**Results for crystals that contain selenium: transverse speed of sound, longitudinal speed of sound and bulk modulus**

The table below lists the transverse speed of sound, longitudinal speed of sound and bulk modulus of 10 crystals that contain selenium, calculated with PET-MAD-S 1.6 in UPET. The mean atomic mass requires no calculation beyond the formula itself.

| crystal | structure | mean atomic mass (u) | transverse speed of sound (km/s) | longitudinal speed of sound (km/s) | bulk modulus (GPa) |
|---|---|---|---|---|---|
| CsK3Se6 | Cm | 72 | 1.6 | 2.8 | 16 |
| Ga2Tl2SeS3 | Pm | 90 | 1.7 | 2.9 | 27 |
| Ga2TeSe2 | I4_1md | 85 | 2.0 | 3.2 | 26 |
| Pb2SeS | R-3m | 131 | 1.8 | 3.3 | 52 |
| Zn3Cd3Te5Se | P3m1 | 104 | 1.8 | 3.4 | 43 |
| CdPbSeS | P3m1 | 108 | 1.7 | 3.5 | 60 |
| Sn4Se5S3 | Cm | 80 | 2.2 | 3.8 | 42 |
| Al2Se3 | R-3c | 58 | 3.0 | 5.4 | 83 |
| Nb4P4Se3S | C2 | 64 | 3.3 | 5.8 | 122 |
| Ti8SeC2S | C222 | 43 | 3.4 | 6.4 | 119 |

As a rule, though not without exceptions, a higher longitudinal speed of sound goes together with a higher transverse speed of sound in this table. One departure from the trend: CdPbSeS has a higher longitudinal speed of sound than Ga2TeSe2 (3.5 km/s versus 3.2 km/s), while its transverse speed of sound is lower (1.7 km/s versus 2.0 km/s).